## Calculated outward shift of the neighbours and gap between filled and empty levels of oxygen vacancies in crystals that contain oxygen

The following values are calculated, not measured: outward shift of the neighbours and gap between filled and empty levels for 14 oxygen vacancies in crystals that contain oxygen, obtained with PBEsol in VASP.

| crystal | crystal structure | defect | mean outward shift of neighbours (Å) | gap between filled and empty levels (eV) |
|---|---|---|---|---|
| AlGaIn2O6 | Cm | O vacancy (next to 3 In), cell of 29 atoms | -0.31 | 1.905 |
| Ta3SbO10 | Pm | O vacancy (site 6 of 10), cell of 27 atoms | -0.30 | 2.060 |
| SiO2 | C2/c | O vacancy (site 5 of 5), cell of 23 atoms | -0.29 | 5.389 |
| Zn5CdO6 | R3 | O vacancy (site 2 of 4), cell of 23 atoms | -0.19 | 0.840 |
| AlGa2InO6 | R3 | O vacancy (site 1 of 2), cell of 39 atoms | -0.08 | 2.058 |
| ZrSn3O8 | Immm | O vacancy (site 3 of 3), cell of 23 atoms | -0.03 | 1.095 |
| ZrHf2TiO8 | Pm | O vacancy (next to 2 Hf and 1 Ti), cell of 23 atoms | 0.01 | 0.464 |
| MnWO4 | P2/c | O vacancy (next to 1 Mn and 2 W), cell of 23 atoms | 0.01 | 0.299 |
| Ca6HfO8 | Fm-3m | O vacancy (6-fold site), cell of 29 atoms | 0.04 | 0.881 |
| HfWO5 | C2/m | O vacancy (next to 2 Hf and 1 W), cell of 27 atoms | 0.04 | 0.392 |
| K2ZrO3 | Pnma | O vacancy (next to 2 Zr), cell of 23 atoms | 0.08 | 0.987 |
| BaSr7Ti8O24 | Pm-3m | O vacancy (site 2 of 2), cell of 39 atoms | 0.08 | 0.000 |
| SiPbO3 | cubic perovskite | O vacancy, cell of 39 atoms | 0.11 | 0.809 |
| Ba3NbAlO7 | I4mm | O vacancy (site 5 of 5), cell of 23 atoms | 0.16 | 0.000 |

Crystals with a larger outward shift of the neighbours tend to have a smaller gap between filled and empty levels, although the trend is not strict. An exception is the O vacancy in K2ZrO3: its outward shift of the neighbours (0.08 Å) is larger than that of the O vacancy in ZrHf2TiO8 (0.01 Å), yet its gap between filled and empty levels (0.987 eV) is larger than that of the O vacancy in ZrHf2TiO8 (0.464 eV).